Calculated density of states near the Fermi level and maximum atomic spin moment for sheets that contain chlorine

This table covers 8 sheets that contain chlorine. Listed are density of states near the Fermi level and maximum atomic spin moment, calculated at the PBE+D3(BJ) level with GPAW.

```
crystal            form  DOS within 0.2 eV of the Fermi level (states/eV per atom)  max. spin moment of an atom (μB)
Ca2FeClO3      2 layers                                                      0.355                               3.4
VBrClO         2 layers                                                      0.360                               1.1
Ni2PBr2Cl  single layer                                                      0.367                               0.8
Fe2AsCl        2 layers                                                      0.449                               2.3
ZrVAs2Cl2  single layer                                                      0.566                               1.0
TiCl3          2 layers                                                      0.671                               0.7
VClO           2 layers                                                      0.750                               1.8
VCl3           2 layers                                                      0.958                               1.8
```

At the top of the density of states near the Fermi level range is VCl3 with 0.958 states/eV per atom. At the bottom is Ca2FeClO3 with 0.355 states/eV per atom. No clear link between density of states near the Fermi level and maximum atomic spin moment appears in these data. Mean density of states near the Fermi level is 0.658 states/eV per atom for the 4 crystals that contain vanadium and 0.461 states/eV per atom for the rest. For Ca2FeClO3 and VBrClO, density of states near the Fermi level is nearly equal at 0.355 states/eV per atom and 0.360 states/eV per atom, while maximum atomic spin moment differs clearly, 3.4 μB against 1.1 μB.